Listed are 9 crystals of four elements with their maximum atomic spin moments, as calculated with PBE+U in VASP 6.6.1. Unlike the other quantities, the mean atomic mass is taken from the formula rather than calculated.

| crystal | max. spin moment of an atom (μB) | mean atomic mass (u) |
|---|---|---|
| Ca2VCoO6 (Cm) | 0.00 | 28.6 |
| K2NiAs2O7 (P2_12_12) | 1.80 | 33.2 |
| CsKCrO3 (Cmce) | 1.91 | 45.3 |
| SrCdNi4O8 (Imm2) | 1.99 | 40.2 |
| Ca3LaCr2O8 (Amm2) | 2.83 | 35.1 |
| LiMg6CrO8 (P4/mmm) | 2.90 | 20.8 |
| Rb6MnFeO5 (Cm) | 4.42 | 54.1 |
| V2Mn3CuO9 (P3c1) | 4.55 | 31.6 |
| VMn2CrO6 (P2_1/m) | 4.58 | 30.9 |

Among these crystals the maximum atomic spin moment is largest for VMn2CrO6 (4.58 μB) and smallest for Ca2VCoO6 (0.00 μB). Here maximum atomic spin moment gives no clear indication of mean atomic mass. Crystals that contain manganese, 3 in number, average a maximum atomic spin moment of 4.52 μB, the others 1.91 μB.